The table below lists 10 point defects in crystals that contain gallium with their distance to the site's neighbours, change in volume per atom and density of states near the Fermi level. All of these values come from r2SCAN calculations run in VASP 6.6.1.

| crystal | crystal structure | defect | mean distance to neighbours (Å) | change in volume (%) | DOS within 0.4 eV of the Fermi level (states/eV per atom) |
|---|---|---|---|---|---|
| Ga2Mo2C | P6_3/mmc | 25% V | 2.028 | -2.74 | 0.453 |
| Ti2GaC | P6_3/mmc | N-doped, cell of 32 atoms | 2.095 | -0.67 | 0.352 |
| Ti10Ga6C | P-31m | 10% Ta | 2.699 | 0.46 | 0.778 |
| Nb3Ga2 | P4/mbm | Hf-doped, cell of 30 atoms | 2.745 | 0.63 | 0.421 |
| GaInSe2 | P4/mmm | Sb-doped, cell of 32 atoms | 2.885 | 0.83 | 0.344 |
| LiGa2Ir | Heusler | Sn-doped, cell of 32 atoms | 2.691 | 1.83 | 0.366 |
| AlGaAsN | R3m | Te-doped, cell of 28 atoms | 2.563 | 3.03 | 0.083 |
| Ga6PN5 | P3m1 | Ge-doped, cell of 36 atoms | 2.274 | 4.04 | 0.100 |
| Al3Ga3PN5 | P3m1 | S-doped, cell of 36 atoms | 2.322 | 4.15 | 0.118 |
| Ga2Pt | antifluorite | Pb-doped, cell of 24 atoms | 2.897 | 4.85 | 0.351 |

In general, a higher density of states near the Fermi level comes with a smaller change in volume per atom in this table, with some exceptions. Pb-doped Ga2Pt and Te-doped AlGaAsN go against the trend. Pb-doped Ga2Pt has the higher density of states near the Fermi level of the two (0.351 states/eV per atom versus 0.083 states/eV per atom), but its change in volume per atom of 4.85 % is larger than the 3.03 % we get for Te-doped AlGaAsN.

Hf-doped Nb3Ga2 and N-doped Ti2GaC break the pattern too. Hf-doped Nb3Ga2 has the higher density of states near the Fermi level of the two (0.421 states/eV per atom against 0.352 states/eV per atom), but its change in volume per atom of 0.63 % is larger than the -0.67 % of N-doped Ti2GaC. The density of states near the Fermi level is highest for Ti10Ga6C with 10% Ta (0.778 states/eV per atom) and lowest for Te-doped AlGaAsN (0.083 states/eV per atom). For N-doped Ti2GaC and Pb-doped Ga2Pt the density of states near the Fermi level is almost equal, 0.352 states/eV per atom versus 0.351 states/eV per atom. The change in volume per atom is not: -0.67 % versus 4.85 %. For the 3 crystals that contain nitrogen, the density of states near the Fermi level averages 0.100 states/eV per atom, compared with 0.438 states/eV per atom for the remaining ones.